Young's modulus and formation energy of crystals that contain sodium

The table lists 16 crystals that contain sodium with their Young's modulus and formation energy. We calculate all values with SevenNet-l3i5+D3(BJ) in SevenNet 0.13.0.

| crystal | structure | Young's modulus (GPa) | formation energy (eV/atom) |
|---|---|---|---|
| NaTi2BiO6 | P4mm | 91.16 | -2.4812 |
| Na3SbTe4 | I-43m | 3.62 | -0.5613 |
| Na3Ag2Cl5 | C2/m | 32.28 | -1.3705 |
| BaNaHfNbO6 | F-43m | 243.69 | -2.9499 |
| Na2SnO2 | P2_12_12_1 | 56.56 | -1.5115 |
| KNa3Se2 | P-4m2 | 26.20 | -1.0849 |
| Na2NbBiO6 | R3 | 143.18 | -1.8073 |
| NaBiO3 | R-3c | 103.86 | -1.1892 |
| NaLi5CdBr8 | Immm | 38.30 | -1.6143 |
| NaNbO3 | R3c | 107.26 | -2.4571 |
| Na2TaNbO6 | R3 | 141.55 | -2.5759 |
| Na2GeO2 | P2_12_12_1 | 69.55 | -1.5722 |
| NaLi7O4 | Cm | 115.98 | -1.8403 |
| Na2Sr2CS | P-6 | 65.57 | -0.3898 |
| Na2HfZnO4 | C2/m | 143.16 | -2.3747 |
| Na4Li2CdBr8 | I4/mmm | 29.99 | -1.6188 |

Crystals with a higher formation energy mostly have a lower Young's modulus. Na4Li2CdBr8 has a formation energy of -1.6188 eV/atom and a Young's modulus of 29.99 GPa. NaBiO3 has a higher formation energy, -1.1892 eV/atom. Its Young's modulus, 103.86 GPa, is nonetheless higher. This pair goes against the trend. Na2NbBiO6 and NaTi2BiO6 also break the trend. Na2NbBiO6 has the higher formation energy, -1.8073 eV/atom against -2.4812 eV/atom. Yet its Young's modulus is higher than that of NaTi2BiO6, 143.18 GPa against 91.16 GPa. The mean formation energy is -2.4476 eV/atom for the 4 crystals that contain niobium and -1.4674 eV/atom for all others.